We calculated the maximum shift of a host atom, outward shift of the neighbours and defect formation energy of 7 point defects in crystals that contain gallium with PBEsol. The calculations were run in the unnamed code, and the results are collected in the table below.

| crystal | crystal structure | defect | max. shift of a host atom (Å) | mean outward shift of neighbours (Å) | defect formation energy (eV) |
|---|---|---|---|---|---|
| Y2ScGaN4 | R3m | Y vacancy (site 1 of 2), cell of 31 atoms | 0.15 | 0.15 | 8.868 |
| Ga3AlN4 | Cm | N vacancy (site 3 of 4), cell of 31 atoms | 0.12 | -0.06 | 4.063 |
| Ga3AlAs4 | P-4m2 | Ga vacancy (site 1 of 2), +1% biaxial strain in the (001) plane, cell of 31 atoms | 0.23 | -0.21 | 3.352 |
| Ga6AsP5 | P3m1 | P vacancy (site 3 of 5), cell of 47 atoms | 0.42 | -0.16 | 3.144 |
| Zn3Ga2Se6 | R3 | Zn vacancy, cell of 43 atoms | 1.07 | -0.41 | 2.521 |
| Al2Ga2SbAs3 | Amm2 | As-on-Sb antisite, cell of 48 atoms | 0.15 | -0.14 | -0.752 |
| AlGa2InO6 | Cm | Al-on-Ga antisite (6-fold site), cell of 30 atoms | 0.09 | -0.06 | -2.852 |

- Broadly, the outward shift of the neighbours moves against the maximum shift of a host atom: a larger maximum shift of a host atom mostly goes with a smaller outward shift of the neighbours.
- Compare the Y vacancy in Y2ScGaN4 with the N vacancy in Ga3AlN4: the maximum shift of a host atom of the Y vacancy in Y2ScGaN4 is larger (0.15 Å against 0.12 Å), while its outward shift of the neighbours is larger (0.15 Å against -0.06 Å). This runs against the tendency.
- Of the crystals listed, 4 contain aluminium. Their mean maximum shift of a host atom is 0.15 Å, while that of the others is 0.55 Å.
- The maximum shift of a host atom ranges from 0.09 Å for the Al-on-Ga antisite in AlGa2InO6 to 1.07 Å for the Zn vacancy in Zn3Ga2Se6.

Only neutral defects are included. Their energies are given for exchange of atoms with the pure elements.